For 10 nitrogen-doped crystals that contain oxygen, the change in volume per atom, density of states near the Fermi level and distance to the site's neighbours were calculated with PBEsol using Quantum ESPRESSO 7.5. The results are collected in the following table.

```json
[
  {"crystal": "RuO2", "crystal structure": "P4_2/mnm", "defect": "N-doped, cell of 24 atoms", "change in volume (%)": 0.4, "DOS within 0.4 eV of the Fermi level (states/eV per atom)": 0.667, "mean distance to neighbours (Å)": 1.882},
  {"crystal": "NbRuO4", "crystal structure": "Cmmm", "defect": "N-doped, cell of 24 atoms", "change in volume (%)": 0.2, "DOS within 0.4 eV of the Fermi level (states/eV per atom)": 0.629, "mean distance to neighbours (Å)": 1.948},
  {"crystal": "BaTi2As2O", "crystal structure": "P4/mmm", "defect": "N-doped, cell of 24 atoms", "change in volume (%)": -0.4, "DOS within 0.4 eV of the Fermi level (states/eV per atom)": 0.586, "mean distance to neighbours (Å)": 1.983},
  {"crystal": "TiRu3O8", "crystal structure": "Cmmm", "defect": "N-doped, cell of 24 atoms", "change in volume (%)": -0.1, "DOS within 0.4 eV of the Fermi level (states/eV per atom)": 0.566, "mean distance to neighbours (Å)": 1.875},
  {"crystal": "IrRuO4", "crystal structure": "Cmmm", "defect": "N-doped, −1.5% biaxial strain in the (100) plane, cell of 24 atoms", "change in volume (%)": 0.1, "DOS within 0.4 eV of the Fermi level (states/eV per atom)": 0.479, "mean distance to neighbours (Å)": 1.904},
  {"crystal": "LaO", "crystal structure": "rock salt", "defect": "N-doped, cell of 32 atoms", "change in volume (%)": 0.6, "DOS within 0.4 eV of the Fermi level (states/eV per atom)": 0.439, "mean distance to neighbours (Å)": 2.540},
  {"crystal": "LiTiO2", "crystal structure": "R-3m", "defect": "N-doped, cell of 28 atoms", "change in volume (%)": 0.8, "DOS within 0.4 eV of the Fermi level (states/eV per atom)": 0.392, "mean distance to neighbours (Å)": 2.038},
  {"crystal": "CdO", "crystal structure": "rock salt", "defect": "N-doped, cell of 32 atoms", "change in volume (%)": -0.1, "DOS within 0.4 eV of the Fermi level (states/eV per atom)": 0.297, "mean distance to neighbours (Å)": 2.331},
  {"crystal": "KNb4O5F", "crystal structure": "P4/mmm", "defect": "N-doped, cell of 33 atoms", "change in volume (%)": -0.1, "DOS within 0.4 eV of the Fermi level (states/eV per atom)": 0.289, "mean distance to neighbours (Å)": 2.038},
  {"crystal": "Tl2CO", "crystal structure": "P3m1", "defect": "N-doped, cell of 36 atoms", "change in volume (%)": -0.3, "DOS within 0.4 eV of the Fermi level (states/eV per atom)": 0.201, "mean distance to neighbours (Å)": 2.264}
]
```

The change in volume per atom and the density of states near the Fermi level do not appear to be related in any clear way here.